For 19 point defects in crystals that contain iridium, the maximum shift of a host atom and density of states near the Fermi level given below were obtained from PBEsol calculations carried out in the unnamed code.

| crystal | crystal structure | defect | max. shift of a host atom (Å) | DOS within 0.4 eV of the Fermi level (states/eV per atom) |
|---|---|---|---|---|
| Nb3Ir | Pm-3n | Ir vacancy, cell of 31 atoms | 0.015 | 0.86 |
| Pt7Ir | Cmmm | Ir vacancy, cell of 31 atoms | 0.056 | 1.44 |
| Sc4Ir7Si6 | Im-3m | Ir vacancy (6-fold site), cell of 33 atoms | 0.059 | 0.48 |
| Al4CoCu2Ir | Cmm2 | Co-on-Al antisite (site 2 of 3), cell of 32 atoms | 0.064 | 0.30 |
| Ir4SiGe3 | R3 | Ge-on-Si antisite, cell of 32 atoms | 0.071 | 0.21 |
| Al4CoIr2 | R-3m | Al vacancy (11-fold site), cell of 27 atoms | 0.093 | 0.59 |
| Ir3SnO8 | P2/m | Sn-on-Ir antisite (site 2 of 2), cell of 24 atoms | 0.095 | 0.43 |
| PaIr3 | P4/mmm | Pa-on-Ir antisite (site 2 of 2), +2.4% biaxial strain in the (001) plane, cell of 32 atoms | 0.110 | 0.64 |
| LaIrSi3 | I4mm | Si vacancy (5-fold site), cell of 44 atoms | 0.119 | 0.32 |
| Hf2Ti5IrSi8 | Pm | Ti vacancy (site 4 of 5), cell of 31 atoms | 0.179 | 0.45 |
| Al6Cu5Ir | Pmmm | Cu vacancy (next to 8 Al, 5 Cu and 1 Ir), cell of 23 atoms | 0.181 | 0.25 |
| BaIr2O6 | P-31m | O vacancy, cell of 26 atoms | 0.209 | 0.61 |
| TiIrO4 | Cmmm | H interstitial, cell of 25 atoms | 0.232 | 0.32 |
| Hf4Ti3IrSi8 | Pm | Si vacancy (site 6 of 8), cell of 31 atoms | 0.241 | 0.45 |
| IrWO5 | Amm2 | O vacancy (next to 2 Ir and 1 W), cell of 27 atoms | 0.249 | 0.30 |
| ThIrSi3 | I4mm | Si-on-Ir antisite, −2% biaxial strain in the (001) plane, cell of 25 atoms | 0.283 | 0.47 |
| Ir3Te4Se4 | P-1 | Se interstitial, cell of 34 atoms | 0.308 | 0.45 |
| LaIr3 | R-3m | C interstitial, cell of 37 atoms | 0.336 | 0.83 |
| Ir | fcc | Ir interstitial, cell of 28 atoms | 0.371 | 0.90 |

The largest maximum shift of a host atom in the table belongs to the Ir interstitial in Ir (0.371 Å), the smallest maximum shift of a host atom to the Ir vacancy in Nb3Ir (0.015 Å). Neither a rising nor a falling trend of the maximum shift of a host atom with the density of states near the Fermi level can be identified in these data.